### Density and net spin moment per atom of crystals of space group R-3c

This table summarizes calculated values of density and net spin moment per atom for 11 crystals of space group R-3c. Each value comes from PBEsol, as implemented in VASP 6.6.1.

| crystal | density (g/cm³) | net moment per atom (μB) |
|---|---|---|
| Co3C | 8.5 | 0.545 |
| InFeO3 | 7.1 | 0.485 |
| Gd2O3 | 8.0 | 2.800 |
| PrAlO3 | 6.8 | 0.400 |
| Sr3LiIrO6 | 6.3 | 0.181 |
| NdAlO3 | 7.0 | 0.600 |
| Cu2Br3 | 5.8 | 0.122 |
| LaCrSe3 | 6.4 | 0.000 |
| Sr3Co2O6 | 5.8 | 0.363 |
| ScTiO3 | 4.4 | 0.194 |
| LaVO3 | 6.8 | 0.400 |

The density ranges from 4.4 g/cm³ for ScTiO3 to 8.5 g/cm³ for Co3C. In most cases, a crystal with a higher density than another also has a larger net spin moment per atom. An example of an exception is provided by LaCrSe3 and ScTiO3. The density is higher for LaCrSe3 (6.4 g/cm³) than for ScTiO3 (4.4 g/cm³), but the net spin moment per atom is smaller for LaCrSe3, at 0.000 μB against 0.194 μB.